Bulk modulus, transverse speed of sound, band gap and Poisson's ratio computed for a set of crystals of four elements

For this entry we calculated the bulk modulus, transverse speed of sound, band gap and Poisson's ratio of 14 crystals of four elements, using PBEsol as implemented in VASP.

| crystal | structure | bulk modulus (GPa) | transverse speed of sound (km/s) | band gap (eV) | Poisson's ratio |
|---|---|---|---|---|---|
| LuScInN3 | I4mm | 188.40 | 3.862 | 0.4 | 0.227 |
| LiAgGeN2 | P-4m2 | 113.93 | 3.080 | 0.0 | 0.285 |
| AlGaTeS2 | Pmm2 | 27.92 | 2.290 | 2.2 | 0.210 |
| Al2GaInN4 | P2/m | 228.36 | 4.769 | 1.4 | 0.240 |
| NbVBi2O8 | I-4m2 | 122.11 | 2.309 | 2.6 | 0.372 |
| K2BaGeO4 | I-4 | 40.00 | 1.372 | 2.8 | 0.418 |
| K2TaNbO6 | Fm-3m | 197.02 | 4.596 | 1.8 | 0.240 |
| Al3NiPtIr | P4mm | 206.43 | 2.617 | 0.0 | 0.336 |
| SrMnSO6 | P312 | 131.18 | 3.818 | 0.8 | 0.293 |
| TiMo2CN2 | P-6m2 | 345.61 | 5.488 | 0.0 | 0.221 |
| Al2GaP2N | Imm2 | 107.41 | 4.095 | 0.8 | 0.280 |
| Li3In2CoO6 | C2/m | 112.95 | 3.147 | 1.3 | 0.288 |
| Sc2TiSiO7 | Cm | 146.37 | 4.098 | 4.1 | 0.326 |
| Li2Zn2SbP | P-4m2 | 56.41 | 2.906 | 0.2 | 0.221 |

Of all the entries, TiMo2CN2 has the highest bulk modulus, at 345.61 GPa, and AlGaTeS2 has the lowest, at 27.92 GPa. There is a rough trend in the table: a higher transverse speed of sound mostly comes with a higher bulk modulus. Take Al2GaP2N (transverse speed of sound 4.095 km/s, bulk modulus 107.41 GPa) and Al3NiPtIr (transverse speed of sound 2.617 km/s, bulk modulus 206.43 GPa). The first has the higher transverse speed of sound, but its bulk modulus is lower, which goes against the trend. If we take only the 5 crystals that contain nitrogen, the bulk modulus averages 196.74 GPa. Over the remaining crystals it averages 115.60 GPa.